### Data set of minimum direct gaps for crystals of space group R-3m

Here you will find calculated values of the minimum direct gaps for 11 crystals of space group R-3m. The calculations were done with LDA in FLEUR. The calculations use structures that had first been relaxed with PBEsol. Please keep in mind that the mean atomic mass follows from the formula alone and did not come out of the calculations.

```
crystal    mean atomic mass (u)  minimum direct gap (eV)
CsLaTe2                   131.8                      1.9
BaHgO2                     92.5                      2.6
Pb5Se4S                   138.4                      0.2
BaCdCl2F2                  59.8                      3.1
Sr2NCl                     56.2                      1.7
RbTlO2                     80.5                      1.0
Tl2BrCl                   131.0                      1.8
BaZnCl2F2                  51.9                      3.2
Ge2Pb3Te5                 140.5                      0.5
BaHgCl2F2                  74.5                      2.3
YTlTe2                    137.1                      1.1
```

There is a tendency, with some exceptions, for the mean atomic mass to be lower in crystals where the minimum direct gap is larger. Compare BaHgO2 with Sr2NCl. Although BaHgO2 has the larger minimum direct gap (2.6 eV, against 1.7 eV for Sr2NCl), its mean atomic mass of 92.5 u is higher than the 56.2 u of Sr2NCl.

These results do not tell whether every crystal listed can actually be made. Some are known only from calculations.